The following table gives the outward shift of the neighbours, defect formation energy and density of states near the Fermi level of 10 point defects in crystals that contain aluminium. Every value in it was calculated with r2SCAN in the unnamed plane-wave code.

| crystal | crystal structure | defect | mean outward shift of neighbours (Å) | defect formation energy (eV) | DOS within 0.4 eV of the Fermi level (states/eV per atom) |
|---|---|---|---|---|---|
| Ti3Al8W | Amm2 | W-on-Ti antisite (site 1 of 3), cell of 36 atoms | -0.01 | 1.5 | 0.48 |
| AlNi | R-3m | Ni-on-Al antisite, +1.6% biaxial strain in the (0001) plane, cell of 32 atoms | -0.05 | 1.5 | 0.52 |
| Al4RhRu3 | Im-3m | Ru vacancy, cell of 31 atoms | 0.03 | 1.7 | 0.55 |
| AlCu | C2/m | Al vacancy (next to 6 Al and 6 Cu), cell of 29 atoms | -0.05 | 0.7 | 0.23 |
| Zr5Al2C3 | R-3m | C vacancy (site 1 of 2), cell of 29 atoms | 0.08 | 2.9 | 0.38 |
| Al2RuB6 | R-3m | Al vacancy, cell of 35 atoms | 0.02 | -2.1 | 0.22 |
| Al2Mo | P4/mmm | Al vacancy, +0.75% biaxial strain in the (001) plane, cell of 47 atoms | -0.02 | 3.5 | 0.47 |
| Al3Fe2 | I4/mmm | Al-on-Fe antisite, cell of 25 atoms | 0.14 | 0.7 | 0.46 |
| Th2AlH4 | I4/mcm | H vacancy, cell of 41 atoms | -0.17 | 0.7 | 0.27 |
| V2AlC | P6_3/mmc | Al-on-V antisite, cell of 32 atoms | 0.03 | 1.5 | 0.50 |

Knowing the defect formation energy of a crystal in this table tells us little about its outward shift of the neighbours. Of the crystals in the table, the Al-on-Fe antisite in Al3Fe2 has the largest outward shift of the neighbours (0.14 Å) and the H vacancy in Th2AlH4 the smallest (-0.17 Å).

For the defect energies, atoms are exchanged with the pure elements, and the defects are neutral.